### Young's modulus and mean nearest-neighbour distance for crystals of three elements

The table below gives calculated Young's modulus and mean nearest-neighbour distance for 21 crystals of three elements, obtained with PET-OMat-S+D3(BJ) as implemented in UPET.

```
crystal   structure  Young's modulus (GPa)  mean nearest-neighbour distance (Å)
CsMgSb       P4/nmm                     31                               3.2136
Bi2I5Br          Cm                     14                               3.0188
SnPbI6           R3                     15                               2.9468
Bi4TeS5        C2/m                     48                               2.8008
Cd2TeS        P-4m2                     36                               2.6330
MoTeSe           Cm                     81                               2.5922
Hg2SeS           Cc                     36                               2.5919
Zn8Te7Se       Pmm2                     54                               2.5891
ZrSn3S8        P2/m                     57                               2.5703
In5AsP4         I-4                     77                               2.5606
HfSnS4        P-3m1                     65                               2.5584
Al2TeSe        P3m1                     33                               2.5523
CdHg2S3      Cmc2_1                     42                               2.5478
Al4GaAs5        R3m                    101                               2.4549
Si4Se7S        P3m1                     62                               2.4150
WMo3S8         Cmcm                     92                               2.3987
Al2AsP           Pm                    109                               2.3889
ZnSnS3          R-3                     47                               2.3335
GaInN2         P3m1                    195                               2.0038
Ti3Si3N8        P-6                    146                               1.7890
Si3Ge3N8         R3                    307                               1.7649
```

The largest mean nearest-neighbour distance in the table belongs to CsMgSb (3.2136 Å), and the smallest to Si3Ge3N8 (1.7649 Å). In most cases, the entries with a higher Young's modulus are those with a smaller mean nearest-neighbour distance. One counter-example is MoTeSe, whose Young's modulus of 81 GPa is higher than the 42 GPa of CdHg2S3. Even so, its mean nearest-neighbour distance is larger, at 2.5922 Å compared with 2.5478 Å.